# A table of effective hole mass and band gap for crystals of space group Pm

Below are the effective hole mass and band gap of 10 crystals of space group Pm. All values were calculated with r2SCAN in VASP 6.6.1. The crystal structures had been relaxed with PBE+D3(BJ) before these calculations.

\begin{tabular}{lrr}
\hline
crystal & hole mass (mₑ) & band gap (eV) \\
\hline
BiSb3Te2Se4 & 0.119 & 0.40 \\
Mo4Te2SeS5 & 0.865 & 0.42 \\
Sb2AsPO8 & 0.768 & 3.41 \\
Sb8Se3S9 & 0.848 & 1.18 \\
Mo4Te3S5 & 0.836 & 0.31 \\
W4Se3S5 & 0.669 & 0.98 \\
W2Mo2SeS7 & 0.662 & 0.92 \\
ZrPtSe2S2 & 0.700 & 0.49 \\
Mo4TeSe2S5 & 0.846 & 0.57 \\
GeSn3Se3S5 & 0.659 & 0.71 \\
\hline
\end{tabular}

In this table, the band gap and the effective hole mass show no clear relation.